**Survey of change in volume per atom and substitution energy in point defects in crystals that contain caesium**

We ran PET-MAD-S 1.6 calculations in UPET 0.3.1 for 11 point defects in crystals that contain caesium. The table gives the resulting change in volume per atom and substitution energy for each of them.

```
crystal,crystal structure,defect,change in volume (%),substitution energy (eV)
CsGaRe2O6,P4/mmm,"Nb-doped, cell of 30 atoms",0.668,-4.068
CsRbPtI6,F-43m,"Ca-doped, cell of 36 atoms",0.364,-0.877
Cs2SiSe4,C2/m,"Al-doped, cell of 28 atoms",0.074,-0.330
CsAu,CsCl type,"Cu-doped, cell of 32 atoms",0.020,1.734
Cs2SnI6,Fm-3m,"In-doped, cell of 36 atoms",-0.376,-0.142
CsBi2,cubic Laves,"Cd-doped, cell of 24 atoms",-0.423,0.192
Cs2LiIrC6N6,Fm-3m,"Rb-doped, cell of 32 atoms",-0.437,0.414
Cs2SeBr6,Fm-3m,"Ca-doped, cell of 36 atoms",-0.503,-0.777
Cs2TeI6,Fm-3m,"Hf-doped, cell of 36 atoms",-0.660,-4.584
CsOs2O6,Fd-3m,"Ba-doped, cell of 36 atoms",-1.031,-2.489
Cs2P3,Fmmm,"K-doped, cell of 30 atoms",-1.353,0.166
```

The substitution energy does not follow the change in volume per atom in any obvious way here. The change in volume per atom spans from -1.353 % for K-doped Cs2P3 up to 0.668 % for Nb-doped CsGaRe2O6.

We consider neutral defects only, with energies given for atoms exchanged with the pure elements.